# Density and mean nearest-neighbour distance of crystals of space group P3m1

We begin with a table of 9 crystals of space group P3m1 and their density and mean nearest-neighbour distance. The values come from calculations with MEAM, carried out in LAMMPS. The column with the mean atomic mass is not calculated. Its values follow from the formula of each crystal.

| crystal | mean atomic mass (u) | density (g/cm³) | mean nearest-neighbour distance (Å) |
|---|---|---|---|
| CuPt | 129 | 15.6 | 2.6422 |
| Co4Cu3 | 61 | 8.8 | 2.5015 |
| CoCu | 61 | 8.9 | 2.5028 |
| FeCo4Ni3 | 58 | 8.7 | 2.4949 |
| FePd | 81 | 10.0 | 2.5989 |
| Si3C | 24 | 2.6 | 2.0593 |
| CoPd | 83 | 10.5 | 2.5713 |
| Si5C3 | 22 | 2.9 | 1.9442 |
| Si7C5 | 21 | 3.0 | 1.8547 |

The mean nearest-neighbour distance of CuPt, 2.6422 Å, is the largest in the table, while that of Si7C5, 1.8547 Å, is the smallest. There is a tendency in the table for the mean atomic mass to be higher where the mean nearest-neighbour distance is larger. We should not read too much into this tendency. For FePd the mean nearest-neighbour distance is 2.5989 Å and for CoPd it is 2.5713 Å, so FePd has the larger mean nearest-neighbour distance. Its mean atomic mass, however, is lower, at 81 u against 83 u.